Table of band gap and effective electron mass, crystals of space group Pc

The table gives band gap and effective electron mass of 8 crystals of space group Pc. These are calculated values, obtained with r2SCAN+rVV10 in VASP 6.6.1.

| crystal | band gap (eV) | electron mass (mₑ) |
|---|---|---|
| Li2MgSnS4 | 3.04 | 0.468 |
| Li2ZnSnS4 | 2.72 | 0.417 |
| GePS3 | 2.35 | 0.677 |
| SnPS3 | 2.14 | 0.709 |
| SiPS3 | 1.86 | 0.698 |
| Li2MnSnS4 | 1.80 | 0.843 |
| Ga4As3P | 1.30 | 0.078 |
| GeSnSeS | 1.03 | 0.332 |

The effective electron mass does not follow the band gap in any clear way in this set.